The table below covers 10 crystals of space group P4/nmm. The elastic constant C33, longitudinal speed of sound, transverse speed of sound and elastic constant C12 in it were calculated with SevenNet-0, using SevenNet.

| crystal | C33 (GPa) | longitudinal speed of sound (km/s) | transverse speed of sound (km/s) | C12 (GPa) |
|---|---|---|---|---|
| CoPdGe | 305.0 | 4.6 | 1.81 | 144.59 |
| CoNiPt | 264.9 | 4.9 | 2.07 | 190.66 |
| ZrSeO | 148.2 | 5.7 | 2.76 | 149.56 |
| ThSbS | 135.1 | 3.9 | 1.82 | 97.90 |
| BaZnNF | 134.2 | 3.9 | 1.80 | 49.50 |
| ThSbSe | 107.2 | 3.4 | 1.58 | 79.04 |
| LuHS | 103.8 | 4.3 | 2.28 | 71.72 |
| ThSbTe | 98.4 | 3.2 | 1.52 | 61.43 |
| SrAgSCl | 57.6 | 3.3 | 1.31 | 24.42 |
| MoO3 | 51.8 | 6.3 | 3.71 | 148.31 |

Among these crystals, MoO3 has the highest transverse speed of sound, 3.71 km/s, while SrAgSCl has the lowest, 1.31 km/s. If you sort by transverse speed of sound, you'll see that the longitudinal speed of sound mostly goes up along with it, so a higher transverse speed of sound tends to come with a higher longitudinal speed of sound. Not every crystal fits, though. ThSbS has a transverse speed of sound of 1.82 km/s against 1.81 km/s for CoPdGe, but its longitudinal speed of sound, at 3.9 km/s, is lower than the 4.6 km/s of CoPdGe. Now follow one series down a group of the periodic table: ThSbS 1.82 km/s, ThSbSe 1.58 km/s, ThSbTe 1.52 km/s. The transverse speed of sound goes down at each step.